The volume per atom and formation energy given here for 18 crystals that contain cadmium came from MACE-MPA-0 calculations run in MACE. The mean atomic mass was worked out from the formula and was not part of the computed results.

```
crystal             mean atomic mass (u)  volume per atom (Å³)  formation energy (eV/atom)
LiCdO2 (R-3m)                      37.84                  11.5                      -1.181
CdTiO3 (R32)                       41.65                  12.2                      -2.341
Zn5CdO6 (P31m)                     44.61                  13.1                      -1.494
Mg2CdO3 (P3m1)                     34.84                  13.7                      -2.170
Zn2CdO3 (Cm)                       48.53                  13.8                      -1.405
MgZn4Cd3O8 (Cm)                    46.94                  13.9                      -1.541
GaCd2Ni3 (P4/mmm)                  78.44                  14.4                      -0.119
MgCd2O3 (Cm)                       49.52                  15.3                      -1.673
MgCd3O4 (Cmc2_1)                   53.19                  15.6                      -1.542
MgCd5O6 (P3m1)                     56.86                  16.3                      -1.388
Cd5Se2S3 (R-3m)                    81.62                  22.0                      -0.495
Zn2CdS3 (P3m1)                     56.56                  22.1                      -0.732
CdZnS2 (P-6m2)                     60.48                  22.7                      -0.538
CaCdGe (P-62m)                     75.04                  23.4                      -0.494
Cd3P2 (Pn-3m)                      79.84                  24.7                       0.128
MgCdSe2 (P3m1)                     73.66                  28.7                      -0.947
In4CdAs4S (R3m)                    90.34                  29.1                      -0.318
Cd2HgTe2Se (I-4m2)                126.60                  34.6                      -0.426
```

At the two ends of the range of volume per atom stood Cd2HgTe2Se with 34.6 Å³ and LiCdO2 with 11.5 Å³. In most pairs of crystals, the one with the higher mean atomic mass also had the larger volume per atom. GaCd2Ni3 and Zn2CdS3 did not fit this. The mean atomic mass of GaCd2Ni3 was higher (78.44 u against 56.56 u), but its volume per atom, 14.4 Å³, was smaller than the 22.1 Å³ of Zn2CdS3. The 3 crystals that contain selenium had a mean volume per atom of 28.4 Å³, the others one of 17.5 Å³.